## Calculated ionisation energy, electron affinity and minimum direct gap for films with (11-20) faces

The table below lists the ionisation energy, electron affinity and minimum direct gap of 19 films with (11-20) faces, all of which I calculated with PW91 in SIESTA 5.4.2. Before these calculations I relaxed the crystal structures with a different method, PBEsol.

```
crystal             crystal structure             film  ionisation energy (eV)  electron affinity (eV)  minimum direct gap (eV)
Si(11-20)                    P6_3/mmc  9.6 Å, H-capped                    4.84                     3.5                     1.71
Pb5TeSeS3(11-20)                  R3m            8.6 Å                    4.55                     3.4                     1.21
Pb5Te2Se2S(11-20)                 R3m            6.6 Å                    4.46                     3.9                     0.74
AlGa2AsP2(11-20)                 P3m1            5.9 Å                    5.27                     4.9                     0.52
B2PN(11-20)                       R3m            7.2 Å                    4.94                     4.8                     0.82
HgCdSe2(11-20)                   P3m1            6.5 Å                    5.59                     3.9                     1.66
Sc2O3(11-20)                      R3m            8.5 Å                    5.10                     1.1                     4.07
ScZnInO4(11-20)                   R3m            3.4 Å                    5.92                     3.4                     2.52
Mg3HgTe3S(11-20)                 P3m1            4.5 Å                    5.62                     2.9                     2.76
AlBN2(11-20)                      R3m            4.3 Å                    4.79                     3.8                     0.98
AlInP2(11-20)                     R3m            6.0 Å                    5.37                     4.8                     0.59
Mg2Zn3Se2S3(11-20)                R3m            7.9 Å                    6.07                     3.2                     2.91
KNaI2(11-20)                     R-3m            7.1 Å                    4.94                     1.5                     3.40
GaIn2SbAs2(11-20)                P3m1            6.5 Å                    4.78                     4.4                     0.53
MgZnCd2S4(11-20)                 P3m1            4.0 Å                    6.40                     3.3                     3.08
TiSiC2(11-20)                  P6_3mc            8.1 Å                    4.03                     3.4                     0.60
Ga2AsN(11-20)                    P3m1            7.1 Å                    4.93                     4.3                     0.69
MgSe(11-20)                  wurtzite            8.4 Å                    6.33                     3.2                     3.08
LaYO3(11-20)                     P3m1            3.8 Å                    4.21                     0.9                     3.60
```

No crystal here exceeds the minimum direct gap of Sc2O3(11-20), which is 4.07 eV, and none falls below that of AlGa2AsP2(11-20), which is 0.52 eV. A larger electron affinity mostly goes with a smaller minimum direct gap in this table. HgCdSe2(11-20) has a larger electron affinity than TiSiC2(11-20) (3.9 eV against 3.4 eV), yet its minimum direct gap is larger: 1.66 eV against 0.60 eV. The 3 crystals that contain oxygen have a mean minimum direct gap of 3.40 eV. The others average 1.58 eV.